### Computed maximum gap near the Fermi level and maximum atomic spin moment of point defects in crystals that contain strontium

For 6 point defects in crystals that contain strontium, the table gives maximum gap near the Fermi level and maximum atomic spin moment. The values come from PBE calculations run in SIESTA. Before these calculations, all structures had been relaxed with PBEsol.

```
crystal    crystal structure                                      defect  max. gap near the Fermi level (eV)  max. spin moment of an atom (μB)
Sr2LaRuO6                R-3         La-on-Sr antisite, cell of 30 atoms                                1.60                             1.781
Sr5CdO6                 Pmmm  Sr vacancy (site 3 of 3), cell of 23 atoms                                2.25                             0.258
SrLiTiH6               F-43m                Sr vacancy, cell of 35 atoms                                1.54                             0.440
BaSr3F8                Pm-3m                  Cs-doped, cell of 24 atoms                                6.75                             0.076
SrTiO3      cubic perovskite         Ti-on-Sr antisite, cell of 40 atoms                                1.70                             1.577
SrHfC3N6                  R3                  Sc-doped, cell of 44 atoms                                3.13                             0.239
```

At the top of the range in maximum atomic spin moment stands the La-on-Sr antisite in Sr2LaRuO6 with 1.781 μB. At the bottom stands Cs-doped BaSr3F8 with 0.076 μB. On the whole, maximum atomic spin moment runs against maximum gap near the Fermi level: where the maximum gap near the Fermi level is larger, the maximum atomic spin moment tends to be smaller.

The trend does not hold for the La-on-Sr antisite in Sr2LaRuO6 and the Sr vacancy in SrLiTiH6. Although the maximum gap near the Fermi level of the La-on-Sr antisite in Sr2LaRuO6 is larger (1.60 eV versus 1.54 eV), its maximum atomic spin moment is larger (1.781 μB versus 0.440 μB). For the 3 entries that contain oxygen, the mean maximum atomic spin moment comes to 1.205 μB, while the rest come to 0.252 μB.